Product of resistivity and mean free path, Drude plasma energy and mean nearest-neighbour distance of crystals of space group Fmm2

This table holds 12 crystals of space group Fmm2. The product of resistivity and mean free path, Drude plasma energy and mean nearest-neighbour distance shown for each were calculated with r2SCAN in the unnamed plane-wave code.

| crystal | resistivity × mean free path (×10⁻¹⁶ Ω m²) | Drude plasma energy (eV) | mean nearest-neighbour distance (Å) |
|---|---|---|---|
| Zr3MoSi2 | 15.7 | 3.52 | 2.69 |
| Zr3WSi2 | 15.3 | 3.70 | 2.69 |
| ZrHfTa2Si2 | 14.6 | 4.05 | 2.66 |
| ZrTa2NbSi2 | 13.9 | 3.91 | 2.64 |
| HfTa3Si2 | 14.8 | 3.88 | 2.62 |
| ZrTa2MoSi2 | 20.1 | 2.98 | 2.61 |
| Ru | 5.6 | 7.84 | 2.59 |
| Ta3MoSi2 | 13.0 | 3.81 | 2.58 |
| Ta3WSi2 | 13.2 | 3.98 | 2.58 |
| Ti3MoSi2 | 13.5 | 3.44 | 2.55 |
| V3MoSi2 | 10.4 | 3.64 | 2.47 |
| V3WSi2 | 10.8 | 3.52 | 2.46 |

I see a tendency for mean nearest-neighbour distance and product of resistivity and mean free path to go up together, with some exceptions. Among the exceptions I count ZrHfTa2Si2 and ZrTa2MoSi2. Here the crystal with the larger mean nearest-neighbour distance, ZrHfTa2Si2 (2.66 Å against 2.61 Å), has the smaller product of resistivity and mean free path (14.6 ×10⁻¹⁶ Ω m² against 20.1 ×10⁻¹⁶ Ω m²). Ru and Ti3MoSi2 likewise go against the trend. I get 2.59 Å and 2.55 Å for the mean nearest-neighbour distance of Ru and Ti3MoSi2, so Ru has the larger mean nearest-neighbour distance. Its product of resistivity and mean free path, however, is smaller: 5.6 ×10⁻¹⁶ Ω m² for Ru and 13.5 ×10⁻¹⁶ Ω m² for Ti3MoSi2. Calculations of this kind do not tell us whether all of these crystals can be made, and some of them exist only on paper.